**A table of mean nearest-neighbour distance, formation energy and density for crystals that contain niobium**

Using PBEsol as implemented in VASP 6.6.1, we computed the mean nearest-neighbour distance, formation energy and density of 13 crystals that contain niobium, and the table shows them side by side. The mean atomic mass column is read off the formula, not computed in the runs.

| crystal | mean nearest-neighbour distance (Å) | mean atomic mass (u) | formation energy (eV/atom) | density (g/cm³) |
|---|---|---|---|---|
| TiTa2Nb2N5 (R-3m) | 2.1651 | 66.56 | -1.317 | 10.76 |
| Nb3NiSi4 (Pm) | 2.4139 | 56.22 | -0.507 | 6.47 |
| Ta3Nb2C5 (C2/m) | 2.2136 | 78.87 | -0.664 | 11.92 |
| ZrHfNbSe6 (P3m1) | 2.7445 | 92.94 | -0.788 | 7.04 |
| Ta2Nb2CN (P3m1) | 2.1647 | 95.62 | -0.799 | 11.75 |
| NbAl5 (P6_322) | 2.7862 | 37.97 | -0.211 | 3.94 |
| Li3NbCo2O6 (C2/m) | 1.9822 | 27.30 | -1.832 | 4.93 |
| NbAl5 (R-3c) | 2.7373 | 37.97 | -0.245 | 3.93 |
| Ti3Nb2C2N3 (Imm2) | 2.1392 | 39.55 | -1.335 | 6.54 |
| NbAg (R-3m) | 2.8105 | 100.39 | 0.260 | 9.78 |
| NbW2MoSi6Ge2 (Pm) | 2.6170 | 72.53 | -0.418 | 8.61 |
| TiTa2NbAl8 (Imm2) | 2.7056 | 59.88 | -0.306 | 6.30 |
| TaNbW4 (Cmme) | 2.7268 | 168.20 | -0.060 | 17.21 |

Across the table, formation energies run from -1.832 eV/atom for Li3NbCo2O6 to 0.260 eV/atom for NbAg. Crystals with a larger mean nearest-neighbour distance tend to have a higher formation energy as well. The rule does not hold for every pair. ZrHfNbSe6 has a larger mean nearest-neighbour distance than NbW2MoSi6Ge2 (2.7445 Å against 2.6170 Å), yet a lower formation energy (-0.788 eV/atom against -0.418 eV/atom). Averaged over the 3 crystals that contain nitrogen, the formation energy comes to -1.150 eV/atom. For the others it is -0.477 eV/atom.